All values below come from SevenNet-l3i5 calculations in SevenNet and give the shear modulus and mean nearest-neighbour distance of 14 crystals of space group Cm.

```json
[
  {"crystal": "AlGa5P5N", "shear modulus (GPa)": 39.1, "mean nearest-neighbour distance (Å)": 2.250},
  {"crystal": "AlGa2As2P", "shear modulus (GPa)": 33.0, "mean nearest-neighbour distance (Å)": 2.411},
  {"crystal": "Bi2SbAs3", "shear modulus (GPa)": 9.7, "mean nearest-neighbour distance (Å)": 2.710},
  {"crystal": "Al2In4As5P", "shear modulus (GPa)": 25.8, "mean nearest-neighbour distance (Å)": 2.558},
  {"crystal": "Al4In4SbAs3P4", "shear modulus (GPa)": 30.3, "mean nearest-neighbour distance (Å)": 2.477},
  {"crystal": "GaIn5SbAs4P", "shear modulus (GPa)": 21.8, "mean nearest-neighbour distance (Å)": 2.609},
  {"crystal": "CrMoN2", "shear modulus (GPa)": 136.3, "mean nearest-neighbour distance (Å)": 2.061},
  {"crystal": "Si2Ge3Sn3", "shear modulus (GPa)": 23.1, "mean nearest-neighbour distance (Å)": 2.540},
  {"crystal": "La4Se3SO4", "shear modulus (GPa)": 32.5, "mean nearest-neighbour distance (Å)": 2.384},
  {"crystal": "Ni2Pt3Ir5", "shear modulus (GPa)": 89.2, "mean nearest-neighbour distance (Å)": 2.648},
  {"crystal": "Al3GaIn2Sb3As3", "shear modulus (GPa)": 20.7, "mean nearest-neighbour distance (Å)": 2.586},
  {"crystal": "La4B2N3O2", "shear modulus (GPa)": 49.0, "mean nearest-neighbour distance (Å)": 1.945},
  {"crystal": "Al2Ga2InSb4As", "shear modulus (GPa)": 18.4, "mean nearest-neighbour distance (Å)": 2.636},
  {"crystal": "In8PN7", "shear modulus (GPa)": 40.2, "mean nearest-neighbour distance (Å)": 2.206}
]
```

Crystals with a higher shear modulus tend to have a smaller mean nearest-neighbour distance. Exceptions exist, among them Ni2Pt3Ir5 and Al4In4SbAs3P4. The shear modulus of Ni2Pt3Ir5 is higher (89.2 GPa versus 30.3 GPa), while its mean nearest-neighbour distance is larger (2.648 Å versus 2.477 Å). Averaged over the 4 crystals that contain nitrogen, the shear modulus is 66.2 GPa. The others average 30.4 GPa.